The table lists the Debye temperature and volume per atom of 11 crystals that contain scandium. All values were calculated with PET-OMat-S+D3(BJ) in UPET.

| crystal | structure | elastic Debye temperature (K) | volume per atom (Å³) |
|---|---|---|---|
| ScAl2Ga2N5 | P1 | 824.4 | 9.4 |
| Sc6Ga2InN9 | P-31m | 676.3 | 11.0 |
| LaSc6InN8 | C2/m | 660.0 | 12.4 |
| Sc3AlIn2N6 | P2/m | 701.5 | 11.2 |
| ScInN2 | C2 | 596.6 | 12.0 |
| CaYScTe2Se2 | P2/m | 256.4 | 28.5 |
| Sc2AlIn3N6 | P2/m | 600.9 | 11.5 |
| YScIn2N4 | Pmm2 | 533.4 | 12.8 |
| YSc3InN5 | Cm | 668.8 | 12.2 |
| YSc2InN4 | P2/m | 640.5 | 12.4 |
| Y2ScInN4 | C2/m | 578.1 | 13.2 |

The Debye temperature is highest for ScAl2Ga2N5, with 824.4 K. It is lowest for CaYScTe2Se2, with 256.4 K. Where the Debye temperature is higher, the volume per atom is mostly smaller.

LaSc6InN8 has a higher Debye temperature than ScInN2, at 660.0 K against 596.6 K. Yet its volume per atom is larger, at 12.4 Å³ against 12.0 Å³. The mean Debye temperature is 535.4 K for the 5 crystals that contain yttrium. It is 676.6 K for the remaining ones.